**Band gap, effective electron mass and effective hole mass computed for crystals of three elements**

For 13 crystals of three elements, band gap, effective electron mass and effective hole mass were computed at the LDA level with Elk, as listed below. Geometry relaxation was done separately, with PBE+D3(BJ).

| crystal | structure | band gap (eV) | electron mass (mₑ) | hole mass (mₑ) |
|---|---|---|---|---|
| MgSnO2 | P4mm | 1.4 | 0.51 | 1.59 |
| WMoSe4 | P-6m2 | 0.7 | 0.48 | 0.88 |
| WSeS | P6_3mc | 0.7 | 0.46 | 0.71 |
| HfAsI | P3m1 | 1.1 | 0.46 | 0.91 |
| CdSnO2 | P4mm | 0.5 | 0.36 | 0.72 |
| Al2TeSe | R3m | 0.7 | 0.34 | 0.31 |
| Mg2BrCl3 | P3m1 | 4.2 | 0.34 | 0.84 |
| Cd2BrCl3 | P3m1 | 2.6 | 0.32 | 1.02 |
| Ge2CO2 | I-4m2 | 1.3 | 0.27 | 0.64 |
| Ag4I3Cl | P3m1 | 0.9 | 0.20 | 0.57 |
| GaInS2 | P6_3mc | 0.7 | 0.14 | 0.25 |
| GaInS2 | R3m | 0.7 | 0.13 | 0.24 |
| In2SeS | P6_3mc | 0.4 | 0.08 | 0.14 |

- As a rule, the entries with larger effective electron masses also show larger effective hole masses.
- Compare WSeS with Cd2BrCl3: effective electron mass 0.46 mₑ and 0.32 mₑ, effective hole mass 0.71 mₑ and 1.02 mₑ. Here the larger effective electron mass comes with the smaller effective hole mass.
- Mean effective hole mass: 0.21 mₑ for the 3 entries that contain indium, 0.82 mₑ for the rest.
- Of all entries, MgSnO2 reaches the largest effective hole mass (1.59 mₑ), while In2SeS has the smallest (0.14 mₑ).